Crystals of space group C2/m that contain oxygen: calculated effective electron mass, effective hole mass and minimum direct gap

The effective electron mass, effective hole mass and minimum direct gap given below for 6 crystals of space group C2/m that contain oxygen were obtained from rev-vdW-DF2 calculations performed with CP2K. Structural relaxation had been carried out with PBE before the present calculations. The mean atomic mass is fixed by the chemical formula and is therefore not a result of the calculations.

\begin{tabular}{lrrrr}
\hline
crystal & electron mass (mₑ) & mean atomic mass (u) & hole mass (mₑ) & minimum direct gap (eV) \\
\hline
Sc2Si2O7 & 2.0 & 23.46 & 3.26 & 4.5 \\
Lu2Si2O7 & 0.5 & 47.10 & 2.77 & 4.6 \\
HfGe3O8 & 0.3 & 43.70 & 1.58 & 1.6 \\
TiGe3O8 & 1.1 & 32.81 & 1.54 & 1.9 \\
Ge3SnO8 & 0.2 & 38.72 & 1.44 & 0.9 \\
SiGe3O8 & 0.3 & 31.16 & 1.36 & 1.9 \\
\hline
\end{tabular}

The effective hole mass and the effective electron mass are positively correlated in this set, in that a larger effective hole mass usually goes together with a larger effective electron mass. The trend does not hold for Lu2Si2O7 and TiGe3O8. The effective hole mass is larger for Lu2Si2O7 (2.77 mₑ) than for TiGe3O8 (1.54 mₑ), but the effective electron mass of Lu2Si2O7, 0.5 mₑ, is smaller than the 1.1 mₑ of TiGe3O8. Averaged over the 3 crystals that contain silicon, the effective hole mass is 2.46 mₑ. For the other crystals the average is 1.52 mₑ. Across the table, the effective hole mass is largest for Sc2Si2O7 (3.26 mₑ) and smallest for SiGe3O8 (1.36 mₑ).